10 crystals that contain tin. Columns: formation energies. Values calculated with PBE, run in SIESTA 5.4.2. The mean atomic mass column comes from the formula, not from the calculations.

| crystal | structure | formation energy (eV/atom) | mean atomic mass (u) |
|---|---|---|---|
| AuPt2Sn | Heusler | -0.1762 | 176.5 |
| Si3Sn2C5 | Cm | 0.2796 | 38.2 |
| TaGeSn2O8 | I-42m | -1.8358 | 51.6 |
| Ge4Sn | C2/m | 0.0322 | 81.8 |
| SnBi2Te4 | Cccm | -0.1268 | 149.6 |
| Zn2SnO3 | P3m1 | -1.3298 | 49.6 |
| CaLa3Sn2 | P-3m1 | -0.5869 | 115.7 |
| ZrSn3C4 | P-43m | 0.5995 | 61.9 |
| Sn3Sb5 | P4mm | 0.0167 | 120.6 |
| Si5Sn2Pb | Pm | 0.2059 | 73.1 |

The highest formation energy belongs to ZrSn3C4 (0.5995 eV/atom) and the lowest to TaGeSn2O8 (-1.8358 eV/atom). Mean atomic mass versus formation energy: no discernible pattern.